Lattice parameter a, Poisson's ratio and maximum zone-centre phonon frequency without LO shift in crystals of the Cu3Au type

For 10 crystals of the Cu3Au type, the table gives the lattice parameter a, Poisson's ratio and maximum zone-centre phonon frequency without LO shift as calculated with CHGNet 0.3.0 in the chgnet package. The column of mean atomic mass needs no calculation. We read it off the formula.

\begin{tabular}{lrrrr}
\hline
crystal & a (Å) & Poisson's ratio & mean atomic mass (u) & max. phonon at Γ, no LO shift (cm⁻¹) \\
\hline
Mg3Cd & 4.45 & 0.40 & 46.3 & 177.28 \\
GaNi3 & 3.57 & 0.41 & 61.5 & 226.20 \\
Ni3Ge & 3.57 & 0.41 & 62.2 & 198.59 \\
Cu3Pd & 3.71 & 0.40 & 74.3 & 190.98 \\
NbRu3 & 3.92 & 0.46 & 99.0 & 107.95 \\
LaIn3 & 4.79 & 0.46 & 120.8 & 71.10 \\
LuIn3 & 4.61 & 0.45 & 129.9 & 59.76 \\
Ag3Hg & 4.24 & 0.43 & 131.1 & 83.59 \\
GaPt3 & 3.95 & 0.47 & 163.7 & 131.56 \\
InPt3 & 4.05 & 0.45 & 175.0 & 143.16 \\
\hline
\end{tabular}

If we take the 3 crystals that contain indium, their Poisson's ratio averages 0.45. The rest average 0.43. Crystals with a higher mean atomic mass mostly have a higher Poisson's ratio as well. Compare Ag3Hg and NbRu3. The mean atomic mass of Ag3Hg is higher, 131.1 u against 99.0 u, but its Poisson's ratio is lower: 0.43 against 0.46. We find a further counterexample in Cu3Pd and GaNi3. The mean atomic mass of Cu3Pd is higher (74.3 u compared with 61.5 u), but the Poisson's ratio of Cu3Pd is lower than that of GaNi3, at 0.40 against 0.41.